### Crystals of three elements: calculated band gaps

Calculations with HSE06@PBE in GPAW 26.7.0 provided the band gaps of 9 crystals of three elements, which are listed in the table below. The structures were taken from an earlier relaxation with PBEsol. Unlike the other columns, the mean atomic mass is obtained from the formula rather than from the calculations.

```
crystal,structure,band gap (eV),mean atomic mass (u)
Mg3SbAs,P2/m,0.9,53.92
Al2GaSb3,I-4m2,1.3,81.49
InAlN2,R3m,1.9,42.45
K2PdS2,Immm,2.2,49.75
KNaSe,Pnma,3.1,47.02
HfSnO4,Cmmm,4.2,60.20
K3ZnH5,I4/mcm,4.8,20.86
Si3SnO8,P3m1,5.1,27.58
LiZnF3,cubic perovskite,5.6,25.86
```

Crystals with a larger band gap tend to have a lower mean atomic mass. One counterexample is HfSnO4, whose band gap of 4.2 eV is larger than that of InAlN2 (1.9 eV). Its mean atomic mass of 60.20 u is nevertheless higher than the 42.45 u found for InAlN2.